# Density and volume per atom in crystals of space group P3m1 that contain selenium

For 11 crystals of space group P3m1 that contain selenium, density and volume per atom were calculated with PBE, using VASP. The results are collected below.

| crystal | density (g/cm³) | volume per atom (Å³) |
|---|---|---|
| MgCu2SeS2 | 3.994 | 20.40 |
| Cd4SeS3 | 4.804 | 26.99 |
| Zn8Te3SeS4 | 4.812 | 24.01 |
| Mn5PbTe5Se | 5.010 | 33.12 |
| Cd8Te3SeS4 | 5.122 | 30.18 |
| Zn2CdHgSe4 | 5.870 | 26.86 |
| Pb3Te2Se | 5.991 | 44.15 |
| Zn5Hg3Se8 | 6.189 | 26.17 |
| AuSn2SbSe5 | 6.690 | 26.23 |
| Hg8Te3SeS4 | 7.318 | 31.13 |
| NiPdTeSe | 8.215 | 18.78 |

- No crystal in the table exceeds the volume per atom of Pb3Te2Se, 44.15 Å³, and none falls below that of NiPdTeSe, 18.78 Å³.
- The table shows no clear relation between density and volume per atom.
- Density is the mean atomic mass divided by the volume per atom. With mass in u and volume in Å³, multiplying by 1.6605 gives g/cm³.
- The series Zn8Te3SeS4 24.01 Å³, Cd8Te3SeS4 30.18 Å³, Hg8Te3SeS4 31.13 Å³ replaces one element by the one below it in its group, and the volume per atom increases every time.

Calculations of this kind do not show whether all of these crystals can be made. Some exist only on paper.